# Log entry: electron affinity and mean nearest-neighbour distance of films with (100) faces that contain oxygen

The table holds 9 films with (100) faces that contain oxygen with their electron affinity and mean nearest-neighbour distance, all calculated with r2SCAN using the unnamed plane-wave code.

| crystal | crystal structure | film | electron affinity (eV) | mean nearest-neighbour distance (Å) |
|---|---|---|---|---|
| Sr2GaSbO6(100) | I4/m | 5.5 Å | 2.930 | 1.99 |
| HfWO4(100) | Pmn2_1 | 9.1 Å | 2.683 | 1.95 |
| HfGeO4(100) | Cmmm | 13.2 Å | 6.425 | 1.90 |
| Mg3Zn2O5(100) | C2/m | 17.3 Å | 4.987 | 2.03 |
| HfTiO4(100) | – | 12 Å, O at the surface | 3.605 | 1.89 |
| BaY2NiO5(100) | Immm | 3.7 Å | 1.809 | 2.17 |
| Si2SO3(100) | – | 8 Å, S at the surface | 3.578 | 1.82 |
| SiGeO4(100) | C2/m | 8.7 Å | 5.590 | 1.78 |
| Ba2Sr2P2O(100) | I4/mmm | 12.1 Å | 2.108 | 2.77 |

On the whole the electron affinity falls as the mean nearest-neighbour distance rises, with some exceptions. One exception is HfGeO4(100): its mean nearest-neighbour distance is larger than that of Si2SO3(100) (1.90 Å against 1.82 Å), yet its electron affinity is larger (6.425 eV against 3.578 eV). Mg3Zn2O5(100) and HfWO4(100) likewise do not fit. I get a larger mean nearest-neighbour distance for Mg3Zn2O5(100) (2.03 Å) than for HfWO4(100) (1.95 Å), and still the electron affinity of Mg3Zn2O5(100) (4.987 eV) is larger than that of HfWO4(100) (2.683 eV).